Crystals that contain copper compared by density and volume per atom

We calculated the density and volume per atom of 16 crystals that contain copper with OFR2, using VASP 6.6.1, and list them in the table. Only the mean atomic mass is not a calculated result. It is obtained from the formula.

```
crystal                density (g/cm³)  mean atomic mass (u)  volume per atom (Å³)
CuPt (P4/mmm)                     16.1                   129                  13.3
Cu3Sn (I4/mmm)                     9.3                    77                  13.8
Al2Cu (I4/mcm)                     4.5                    39                  14.3
TiAl5Cu (P4/mmm)                   3.8                    35                  15.5
CuS (P6_3mc)                       4.7                    48                  17.0
Cu3AsS4 (P-43m)                    4.5                    49                  18.1
TiAl4Cu (I4/mmm)                   3.3                    37                  18.2
Ca2Cu2AsP (P-6m2)                  4.6                    52                  18.7
Cu2HgSiS4 (I-42m)                  5.3                    61                  19.0
BeCu2GeSe4 (I-4)                   5.4                    66                  20.0
InCuSn (half-Heusler)              7.9                    99                  20.9
BeCu2GeTe4 (I-4)                   6.0                    90                  25.0
Cu2HgSiTe4 (I-42m)                 6.6                   108                  27.4
CuAgHgSiTe4 (I-4)                  6.5                   114                  29.0
Cu2HgSnTe4 (Fmm2)                  6.7                   120                  29.6
CuAgHgSnTe4 (C2)                   6.7                   125                  31.2
```

The highest density belongs to CuPt (16.1 g/cm³) and the lowest to TiAl4Cu (3.3 g/cm³). The mean atomic mass and the density largely go together: a higher mean atomic mass usually comes with a higher density. CuAgHgSiTe4 and Cu3Sn provide a counterexample. The mean atomic mass of CuAgHgSiTe4 is higher (114 u against 77 u), but the density of CuAgHgSiTe4 is lower (6.5 g/cm³ against 9.3 g/cm³). The atoms of CuAgHgSiTe4 are heavier than those of Cu3Sn, yet CuAgHgSiTe4 is the less dense crystal. The reason is its volume per atom of 29.0 Å³, compared with 13.8 Å³ for Cu3Sn, since density is the mean atomic mass divided by this volume. If we separate the 3 crystals that contain aluminium from the rest, their mean density is 3.9 g/cm³, compared with 6.9 g/cm³ for the rest.